Crystals of three elements: formation energy, density and mean nearest-neighbour distance

The formation energy, density and mean nearest-neighbour distance of 6 crystals of three elements were calculated with LDA in SIESTA, and the results are collected in the following table. Unlike the other columns, the mean atomic mass is determined by the formula alone and was not calculated.

| crystal | formation energy (eV/atom) | density (g/cm³) | mean nearest-neighbour distance (Å) | mean atomic mass (u) |
|---|---|---|---|---|
| Si5GeC4 (Imm2) | -0.0025 | 3.69 | 1.9352 | 26.1 |
| Si3Ge2C (I-4m2) | 0.2731 | 3.96 | 2.1807 | 40.3 |
| WMo3O8 (P2/m) | -2.3816 | 7.78 | 1.9456 | 50.0 |
| W3MoO12 (I4mm) | -2.4378 | 6.39 | 1.8251 | 52.5 |
| Cd2SeS (P3m1) | -0.6051 | 5.42 | 2.5283 | 84.0 |
| HfPtGe (half-Heusler) | -1.0041 | 13.30 | 2.6250 | 148.7 |

- The formation energy ranges from -2.4378 eV/atom for W3MoO12 to 0.2731 eV/atom for Si3Ge2C.
- A higher density is, for most entries, accompanied by a lower formation energy.
- HfPtGe and W3MoO12 run counter to this tendency. With 13.30 g/cm³, HfPtGe has a higher density than W3MoO12 with 6.39 g/cm³, but a higher formation energy: -1.0041 eV/atom compared with -2.4378 eV/atom.
- The mean formation energy is -0.2445 eV/atom for the 3 crystals that contain germanium and -1.8082 eV/atom for all other crystals in the table.